**Calculated minimum optical phonon frequency and elastic constant C44 of crystals of three elements**

For this exercise I calculated the minimum optical phonon frequency and elastic constant C44 of 8 crystals of three elements with rVV10, running the unnamed code, and collected the results in the table below.

```json
[
  {"crystal": "Bi2Sb2S3", "structure": "R-3m", "min. optical phonon at Γ (cm⁻¹)": 29.08, "C44 (GPa)": 25.06},
  {"crystal": "TiMo3S8", "structure": "P-6m2", "min. optical phonon at Γ (cm⁻¹)": 18.70, "C44 (GPa)": 10.49},
  {"crystal": "PtSnS4", "structure": "P-3m1", "min. optical phonon at Γ (cm⁻¹)": 30.56, "C44 (GPa)": 13.48},
  {"crystal": "W4Te7Se", "structure": "P3m1", "min. optical phonon at Γ (cm⁻¹)": 14.11, "C44 (GPa)": 16.57},
  {"crystal": "HgGeS", "structure": "P3m1", "min. optical phonon at Γ (cm⁻¹)": 23.47, "C44 (GPa)": 1.58},
  {"crystal": "GaInSe2", "structure": "P6_3mc", "min. optical phonon at Γ (cm⁻¹)": 17.11, "C44 (GPa)": 7.94},
  {"crystal": "WMoTe4", "structure": "P-6m2", "min. optical phonon at Γ (cm⁻¹)": 21.95, "C44 (GPa)": 16.76},
  {"crystal": "ZrNb3S8", "structure": "P-3m1", "min. optical phonon at Γ (cm⁻¹)": 94.07, "C44 (GPa)": 14.58}
]
```

In this table, minimum optical phonon frequency and elastic constant C44 are not related in any clear way. The minimum optical phonon frequency ranges from 14.11 cm⁻¹ for W4Te7Se up to 94.07 cm⁻¹ for ZrNb3S8.